## Formation energy, mean nearest-neighbour distance and density of crystals that contain molybdenum

The formation energy, mean nearest-neighbour distance and density tabulated here were calculated for 17 crystals that contain molybdenum. The calculations used rev-vdW-DF2 and were run in VASP 6.6.1. Of the quantities tabulated, only the mean atomic mass is obtained from the formula rather than calculated.

```
crystal        structure  formation energy (eV/atom)  mean nearest-neighbour distance (Å)  mean atomic mass (u)  density (g/cm³)
TiMoCl4             P2/m                      -1.177                               2.4702                    48             4.19
Zr2TiMoS8           P2/m                      -1.354                               2.4631                    49             4.03
TiWMo2S8           P-6m2                      -1.082                               2.4149                    57             5.20
WMoS4                 Cm                      -1.006                               2.4108                    68             6.31
NiMo             WC type                       0.132                               2.6373                    77             9.69
ReMo3Te2SeS5          Pm                      -0.621                               2.4722                    81             6.74
MoPI              P6_3mc                      -0.140                               2.5643                    85             6.78
Mo2TeSe2S           P3m1                      -0.629                               2.5345                    85             6.77
PdMoSe4             P2/m                      -0.260                               2.5348                    86             6.88
MoSbBr             P-6m2                       0.022                               2.7303                    99             7.34
TiMo3Te5Se3         P3m1                      -0.486                               2.6459                   101             7.05
Pt2Mo2Te3Se4S         Pm                      -0.243                               2.5511                   109             8.02
TiWMo2Te8           Pmm2                      -0.268                               2.7392                   120             7.82
MoSnTe4             P2/m                      -0.081                               2.7705                   121             6.99
MoSnTe4             P3m1                       0.014                               2.8682                   121             7.07
ReMoTe4               Cm                      -0.039                               2.7035                   132             8.52
W3MoTe8             Pmm2                      -0.104                               2.7348                   139             9.07
```

At 2.8682 Å, the mean nearest-neighbour distance of MoSnTe4 (P3m1) exceeds that of every other entry, and at 2.4108 Å, the mean nearest-neighbour distance of WMoS4 is below all the rest. There is a general tendency for the mean nearest-neighbour distance to be larger where the mean atomic mass is higher, although the pattern is not strict. WMoS4 and TiMoCl4 illustrate an exception: the mean atomic mass of WMoS4 (68 u) is higher than that of TiMoCl4 (48 u), but the mean nearest-neighbour distance of WMoS4 (2.4108 Å) is smaller than that of TiMoCl4 (2.4702 Å). In the same way, although the mean atomic mass of PdMoSe4 (86 u) is higher than that of NiMo (77 u), the mean nearest-neighbour distance of PdMoSe4 (2.5348 Å) is smaller than that of NiMo (2.6373 Å).